The table below lists the density, volume per atom and Debye temperature of 12 crystals that contain selenium, all calculated with PBEsol+D3(BJ) in SIESTA.

```
crystal             density (g/cm³)  volume per atom (Å³)  elastic Debye temperature (K)
MgSe (rock salt)                4.3                  19.9                            417
Zn4SeS3 (P-43m)                 4.6                  19.9                            334
Ca4Te3Se (Pm-3m)                4.5                  28.7                            282
Zn4TeSeS2 (P-42m)               5.0                  22.0                            277
Mg4CdSe3S2 (I-4m2)              3.4                  24.9                            240
Zn4Te2SeS (P-42m)               5.4                  24.2                            238
MgCd3Se2S2 (R3m)                4.8                  25.4                            201
Cu2HgSnSe4 (I-4)                6.5                  24.2                            186
Cd3HgSe2S2 (Pmm2)               6.1                  26.1                            161
Cd2HgSe3 (P3m1)                 6.7                  27.3                            150
HgCdSe2 (P-4m2)                 7.1                  27.4                            143
MgHg3Se2S2 (R3m)                6.8                  26.0                            139
```

The density and the Debye temperature tend to move in opposite directions: crystals with a higher density usually have a lower Debye temperature. Zn4SeS3 and Mg4CdSe3S2 go against this. Although Zn4SeS3 has the higher density of the two (4.6 g/cm³ and 3.4 g/cm³), its Debye temperature of 334 K is higher than the 240 K of Mg4CdSe3S2. The Debye temperature ranges from 139 K for MgHg3Se2S2 up to 417 K for MgSe. If we take the 5 crystals that contain mercury, their Debye temperature averages 156 K. For the rest of the table the average is 284 K.